### Calculated minimum direct gap and ionisation energy for films with (110) faces that contain phosphorus

This log entry collects the minimum direct gap and ionisation energy of 9 films with (110) faces that contain phosphorus, calculated at the HSE06@PBE level in GPAW 26.7.0. The geometries used here come from an earlier relaxation with PBE.

```json
[
  {"crystal": "Ba3ZnP2S(110)", "crystal structure": "P4/mmm", "film": "9.9 Å", "minimum direct gap (eV)": 1.16, "ionisation energy (eV)": 3.80},
  {"crystal": "In2SbP(110)", "crystal structure": "–", "film": "8 Å, Sb at the surface", "minimum direct gap (eV)": 1.20, "ionisation energy (eV)": 4.60},
  {"crystal": "MgGeP2(110)", "crystal structure": "I-42d", "film": "6.2 Å", "minimum direct gap (eV)": 1.26, "ionisation energy (eV)": 5.77},
  {"crystal": "Al2Ga2PN3(110)", "crystal structure": "Fmm2", "film": "7.2 Å", "minimum direct gap (eV)": 1.53, "ionisation energy (eV)": 4.91},
  {"crystal": "BP(110)", "crystal structure": "zinc blende", "film": "8.0 Å", "minimum direct gap (eV)": 2.10, "ionisation energy (eV)": 6.13},
  {"crystal": "LiZnP(110)", "crystal structure": "–", "film": "14 Å, Li at the surface", "minimum direct gap (eV)": 2.13, "ionisation energy (eV)": 4.66},
  {"crystal": "AgPS3(110)", "crystal structure": "C2/m", "film": "11.3 Å", "minimum direct gap (eV)": 2.80, "ionisation energy (eV)": 6.53},
  {"crystal": "Ga2AsP(110)", "crystal structure": "Pmc2_1", "film": "3.4 Å", "minimum direct gap (eV)": 2.84, "ionisation energy (eV)": 5.89},
  {"crystal": "LiPN2(110)", "crystal structure": "I-42d", "film": "8.1 Å", "minimum direct gap (eV)": 4.39, "ionisation energy (eV)": 7.04}
]
```

The largest minimum direct gap in the table belongs to LiPN2(110) (4.39 eV), the smallest minimum direct gap to Ba3ZnP2S(110) (1.16 eV). Crystals with a larger minimum direct gap tend to have a higher ionisation energy as well, though not in every case. Compared with MgGeP2(110), LiZnP(110) has a larger minimum direct gap, 2.13 eV against 1.26 eV, and nevertheless a lower ionisation energy, 4.66 eV against 5.77 eV. BP(110) and LiZnP(110) have nearly the same minimum direct gap (2.10 eV and 2.13 eV), but their ionisation energy differs clearly: 6.13 eV against 4.66 eV.